## Minimum direct gaps for crystals that contain calcium

For 6 crystals that contain calcium we ran LDA (VWN) calculations in FLEUR MaX-R8.1. The table shows the resulting minimum direct gaps. All structures used here were first relaxed with LDA. The mean atomic mass does not come out of the calculations but follows from the chemical formula.

```
crystal,structure,minimum direct gap (eV),mean atomic mass (u)
CaZrO3,P3m1,3.6,35.9
CaSe,rock salt,2.7,59.5
CaClF,half-Heusler,6.0,31.5
CaS,rock salt,2.9,36.1
CaTe,rock salt,2.4,83.8
CaO,rock salt,3.8,28.0
```

On the whole, a larger minimum direct gap goes with a lower mean atomic mass in this table. Expect some exceptions. Compare CaClF with CaO: CaClF has a larger minimum direct gap (6.0 eV versus 3.8 eV), and still its mean atomic mass of 31.5 u is higher than the 28.0 u of CaO. The minimum direct gap ranges from 2.4 eV for CaTe up to 6.0 eV for CaClF.